# Calculated ionisation energy, band gap and electron affinity of sheets that contain silicon

Below are calculated values of the ionisation energy, band gap and electron affinity for 7 sheets that contain silicon. The method is HSE06@PBE, and the program is GPAW. These calculations start from structures relaxed with r2SCAN.

```
crystal,ionisation energy (eV),band gap (eV),electron affinity (eV)
Cd3SiPb2Cl18,8.7,2.71,6.0
ZnSiCl6,8.6,5.34,3.2
Mg3SiPb2Cl18,8.9,2.90,6.0
Zn3Si2PbCl18,8.6,2.70,5.9
SiAs,5.8,2.38,3.4
Zn3SiPb2Cl18,8.7,2.76,6.0
Hg3SiPb2Cl18,8.5,2.51,6.0
```

Most crystals with a higher ionisation energy also have a larger band gap. The rule is not strict. The tendency fails for Cd3SiPb2Cl18 and ZnSiCl6. Of the two, Cd3SiPb2Cl18 has the higher ionisation energy, with 8.7 eV against 8.6 eV. But the band gap of Cd3SiPb2Cl18 is smaller: 2.71 eV against 5.34 eV.